For 15 crystals of space group Pnma, the band gaps were calculated with LDA using GPAW, and the results are gathered in the following table. The calculations start from crystal structures that had already been relaxed with r2SCAN+D3(BJ). Whereas the other quantities were calculated, the mean atomic mass is obtained directly from the formula of each crystal.

\begin{tabular}{lrr}
\hline
crystal & mean atomic mass (u) & band gap (eV) \\
\hline
AsPO4 & 28.32 & 4.785 \\
MgGeO3 & 28.99 & 3.251 \\
As2S3 & 49.20 & 1.002 \\
SbSCl & 63.09 & 1.496 \\
Sb2S3 & 67.94 & 1.201 \\
SbSBr & 77.91 & 1.563 \\
AsSI & 77.96 & 1.227 \\
In2SeS & 85.17 & 0.429 \\
BiSCl & 92.16 & 1.677 \\
SbSI & 93.57 & 1.490 \\
MoTeSe & 100.84 & 0.822 \\
BiSeCl & 107.80 & 1.482 \\
HgSe & 139.78 & 0.742 \\
TaTe2 & 145.38 & 0.000 \\
ReTe2 & 147.14 & 0.000 \\
\hline
\end{tabular}

No uniform trend in the band gap is found along SbSCl 1.496 eV, SbSBr 1.563 eV, SbSI 1.490 eV, even though only one element is exchanged for the next one down its group. In most cases, a crystal whose band gap is larger than that of another has the lower mean atomic mass of the two, though some pairs depart from this pattern.

An exception can be seen in BiSCl compared with As2S3, since BiSCl has a larger band gap (1.677 eV as opposed to 1.002 eV) but a higher mean atomic mass (92.16 u as opposed to 49.20 u). For the 3 crystals that contain tellurium, the band gap averages 0.274 eV, whereas for the remaining crystals it averages 1.695 eV.